**Crystals of space group P4/m: calculated band gaps**

Below we give the band gaps for 10 crystals of space group P4/m, as calculated with PBE in CP2K. We relax all crystal structures with PBEsol before these calculations. Unlike the other columns, the mean atomic mass is not a calculated result. It follows from the formula alone.

```
crystal      band gap (eV)  mean atomic mass (u)
CrReS6               0.000                 53.82
Cs2GeSnBr6           0.266                 93.66
Cs2SnPbI6            0.741                135.31
Li2TiWO6             1.603                 34.16
Li2TaNbO6            2.064                 38.37
HfSnPb2O6            2.292                 80.76
Sr2HfTiO6            2.490                 49.76
Sr2HfSnO6            3.586                 56.84
Sr4Zr3HfO12          3.821                 49.73
Sr4ZrHf3O12          4.044                 58.46
```

In this set, the band gap does not follow the mean atomic mass in any evident way. We split the table into the 7 crystals that contain oxygen and the others. Their mean band gap is 2.843 eV and 0.336 eV, respectively. The largest band gap belongs to Sr4ZrHf3O12 (4.044 eV) and the smallest band gap to CrReS6 (0.000 eV).